Computed values: degree of spin polarisation near the Fermi level, net spin moment per atom and density of states near the Fermi level of crystals of three elements

The unnamed code was used with r2SCAN+rVV10 to calculate the degree of spin polarisation near the Fermi level, net spin moment per atom and density of states near the Fermi level of 14 crystals of three elements. The table gives the results. Relaxation of the structures was done first, with r2SCAN.

\begin{tabular}{lrrrr}
\hline
crystal & structure & degree of spin polarisation (\%) & net moment per atom (μB) & DOS within 0.2 eV of the Fermi level (states/eV per atom) \\
\hline
ZrCoF6 & Fm-3m & 100.0 & 0.375 & 0.960 \\
SrRuO3 & Imma & 99.1 & 0.400 & 0.240 \\
Sr2VO4 & I4/mmm & 96.8 & 0.142 & 0.280 \\
In2FeF4 & I4/mmm & 92.7 & 0.575 & 0.565 \\
SrRuO3 & I4/mcm & 89.8 & 0.401 & 0.242 \\
TiRuO4 & Cmmm & 89.6 & 0.330 & 0.389 \\
Mn4GeTe5 & R-3m & 87.8 & 1.999 & 0.124 \\
FeCo4Ni4 & I4/mmm & 72.0 & 1.431 & 0.967 \\
SrRuO3 & cubic perovskite & 65.9 & 0.419 & 0.235 \\
Zn2Ni5Cu & I4/mmm & 57.1 & 0.232 & 0.771 \\
Ni4PdPt2 & R3m & 56.5 & 0.620 & 0.746 \\
Th2CoAu3 & P-6m2 & 25.9 & 0.233 & 0.840 \\
TiAlAg2 & P4/mmm & 10.1 & 0.304 & 0.479 \\
Sr2MnO3 & Immm & 4.5 & 0.586 & 0.106 \\
\hline
\end{tabular}

No clear trend links the net spin moment per atom to the density of states near the Fermi level in these crystals. The net spin moment per atom is largest for Mn4GeTe5 and smallest for Sr2VO4. The values are 1.999 μB and 0.142 μB.